Density and volume per atom across crystals of space group I4/mmm

Below are 14 crystals of space group I4/mmm. The density and volume per atom in the table come from GAM calculations run in VASP. The mean atomic mass is given by the composition, so it does not come out of the calculations.

| crystal | density (g/cm³) | mean atomic mass (u) | volume per atom (Å³) |
|---|---|---|---|
| TiNb2CN2 | 7.034 | 45.62 | 10.77 |
| Pt2W | 20.298 | 191.33 | 15.65 |
| Sc2Zn4FeGe2 | 5.739 | 61.39 | 17.76 |
| AlGa3P2N2 | 5.062 | 40.76 | 13.37 |
| InCo4Sn2Sb | 8.479 | 88.72 | 17.37 |
| Y2NiO4 | 5.745 | 42.93 | 12.41 |
| Sc2FeGe2Sn4 | 6.541 | 85.10 | 21.60 |
| ZrNb2CN2 | 7.630 | 52.84 | 11.50 |
| TaPt2 | 19.264 | 190.37 | 16.41 |
| Pt2Mo | 17.109 | 162.04 | 15.73 |
| La2NiO4 | 6.783 | 57.22 | 14.01 |
| Sc2Ga4FeGe2 | 6.043 | 63.32 | 17.40 |
| NbPt2 | 16.193 | 161.02 | 16.51 |
| InS | 3.956 | 73.44 | 30.83 |

- There is a tendency for the mean atomic mass to be higher where the density is higher.
- TiNb2CN2 and InS go against this: the density of TiNb2CN2 is higher (7.034 g/cm³ against 3.956 g/cm³), yet its mean atomic mass is lower (45.62 u against 73.44 u).
- Density is mean atomic mass divided by volume per atom. For InS the mean atomic mass is higher than for TiNb2CN2, but the volume per atom is 30.83 Å³ against 10.77 Å³, and that is enough to make InS the less dense crystal.
- The density ranges from 3.956 g/cm³ for InS up to 20.298 g/cm³ for Pt2W.
- Split the table into the 4 crystals that contain platinum and the others: the mean density is 18.216 g/cm³ for the first group and 6.301 g/cm³ for the second.